## Comparing density of states near the Fermi level and Fermi velocity in crystals that contain tungsten

The table below collects the density of states near the Fermi level and Fermi velocity for 11 crystals that contain tungsten, computed with PW91 in ABINIT 10.8.3. One thing to keep in mind is that the structures were relaxed beforehand with a different method, PBE. Mean atomic mass is different: there is no calculation behind it, just the chemical formula.

```
crystal          mean atomic mass (u)  DOS within 0.2 eV of the Fermi level (states/eV per atom)  mean Fermi velocity (×10⁵ m/s)
TiW (Cmmm)                      115.9                                                        1.4                             4.0
WMo (Cmmm)                      139.9                                                        0.5                             7.6
TaW (Cmmm)                      182.4                                                        0.8                             6.4
VW (R-3m)                       117.4                                                        1.1                             4.5
TiW (CsCl type)                 115.9                                                        1.7                             4.4
VW (CsCl type)                  117.4                                                        0.8                             5.8
WMo2 (Fmmm)                     125.2                                                        0.6                             7.6
TiW (R-3m)                      115.9                                                        1.5                             3.7
TiWCN (R3m)                      64.4                                                        0.3                             6.1
TiW (P4/mmm)                    115.9                                                        1.2                             3.9
VW (Cmmm)                       117.4                                                        0.9                             4.9
```

If we take just the 5 crystals that contain titanium, their Fermi velocity averages 4.4 ×10⁵ m/s, against 6.1 ×10⁵ m/s for the other crystals. Most of the time, the crystal with the higher density of states near the Fermi level is the one with the lower Fermi velocity. One exception is TiW (CsCl type) against TiW (P4/mmm): TiW (CsCl type) has the higher density of states near the Fermi level (1.7 states/eV per atom against 1.2 states/eV per atom), yet its Fermi velocity is higher, 4.4 ×10⁵ m/s against 3.9 ×10⁵ m/s.